Crystals that contain osmium: formation energy, volume per atom and density

For 7 crystals that contain osmium, the table reports the formation energy, volume per atom and density, computed at the SevenNet-l3i5 level in SevenNet 0.13.0. The mean atomic mass is not a calculated result. It follows directly from the chemical formula.

| crystal | structure | formation energy (eV/atom) | volume per atom (Å³) | mean atomic mass (u) | density (g/cm³) |
|---|---|---|---|---|---|
| Fe3OsB8 | Amm2 | -0.2296 | 8.07 | 37.02 | 7.6 |
| Cd2Os2O7 | Fd-3m | -1.0336 | 12.45 | 65.21 | 8.7 |
| Ni2OsSi | Heusler | 0.1702 | 12.18 | 83.93 | 11.4 |
| Rb2LiOs2O6 | R-3 | -1.2096 | 15.19 | 59.48 | 6.5 |
| K2LiOs2O6 | R-3 | -1.2621 | 14.12 | 51.05 | 6.0 |
| Ru3OsB8 | Amm2 | -0.2800 | 9.16 | 48.33 | 8.8 |
| OsSe2 | Pnnm | -0.1512 | 18.80 | 116.06 | 10.3 |

Of the crystals listed, Ni2OsSi has the highest density (11.4 g/cm³) and K2LiOs2O6 the lowest (6.0 g/cm³). A higher density goes, for most of the crystals, with a higher formation energy. One case that departs from this is Cd2Os2O7, whose density of 8.7 g/cm³ exceeds the 7.6 g/cm³ of Fe3OsB8, while its formation energy of -1.0336 eV/atom is lower than the -0.2296 eV/atom of Fe3OsB8.